# Crystals that contain titanium: formation energy and Poisson's ratio

For 19 crystals that contain titanium, the formation energy and Poisson's ratio listed here come from calculations with LDA, carried out in VASP. Unlike the other columns, the mean atomic mass needs no calculation of this kind, since it comes straight from the formula.

```
crystal,structure,mean atomic mass (u),formation energy (eV/atom),Poisson's ratio
TiNiWMo,F-43m,96.6,-0.065,0.36
TiSiC2,P-4m2,25.0,-0.098,0.34
Ti2MnCr,Heusler,50.7,-0.098,0.41
TiSiC2,P3m1,25.0,-0.099,0.32
TiC,zinc blende,29.9,-0.124,0.41
TiSi3C4,P3m1,22.5,-0.158,0.29
TiTaGe2,Amm2,93.5,-0.365,0.37
TiNbRu2,Heusler,85.7,-0.459,0.37
TiNbC2,P-6m2,41.2,-0.508,0.35
TiSi,Cmmm,38.0,-0.629,0.31
TiV2B6,R-3m,23.8,-0.915,0.15
HfTiN2,P4/mmm,63.6,-2.159,0.24
TiPbO4,Cmmm,53.2,-2.275,0.33
PbTiO3,cubic perovskite,60.6,-2.674,0.28
TiWO4,I-4m2,49.3,-2.805,0.26
BaSrTiSnO6,Pmmm,48.8,-3.076,0.25
TiSiO4,Cmmm,23.3,-3.256,0.27
SrTiO3,cubic perovskite,36.7,-3.586,0.24
BaSrZrTiO6,Pmm2,46.0,-3.611,0.27
```

Taken as a group, the 3 crystals that contain strontium reach an average Poisson's ratio of 0.25, whereas the rest average 0.32. In most cases, the crystals with the higher Poisson's ratio are also the ones with the higher formation energy. The comparison between TiSiO4 and TiV2B6 breaks the pattern. The Poisson's ratio is 0.27 for TiSiO4 and 0.15 for TiV2B6, but the formation energy of TiSiO4, -3.256 eV/atom, is lower than the -0.915 eV/atom found for TiV2B6.